## Films that contain silver: calculated band gap and ionisation energy

The table below lists the band gap and ionisation energy of 8 films that contain silver, all of which were calculated with HSE06 in the unnamed plane-wave code.

```
crystal	crystal structure	film	band gap (eV)	ionisation energy (eV)
MgAg2GeTe4(100)	I-42m	15.8 Å	0.786	6.045
AgSbS(100)	Pnma	6.2 Å	0.978	5.173
SrAgBiSe3(010)	P2_1/m	6.3 Å	1.553	5.176
Ag3PSe4(100)	Pmn2_1	15.7 Å	1.920	5.898
InAg2BS4(100)	I-4	11.1 Å	2.252	5.667
Mg2AlAgS4(100)	I-42m	14.2 Å	2.495	6.934
Ag2SeO4(001)	Fddd	9.4 Å	2.658	7.486
BeAg2SnS4(100)	I-4	5.6 Å	2.864	6.141
```

The ionisation energy of Ag2SeO4(001), 7.486 eV, is the highest in the set, whereas that of AgSbS(100), 5.173 eV, is the lowest. The ionisation energy and the band gap broadly rise together: crystals whose ionisation energy is higher usually also have a larger band gap. Not all crystals follow the trend, as MgAg2GeTe4(100) and SrAgBiSe3(010) show. The ionisation energy is higher for MgAg2GeTe4(100) (6.045 eV versus 5.176 eV), but the band gap of MgAg2GeTe4(100), 0.786 eV, is smaller than that of SrAgBiSe3(010), 1.553 eV.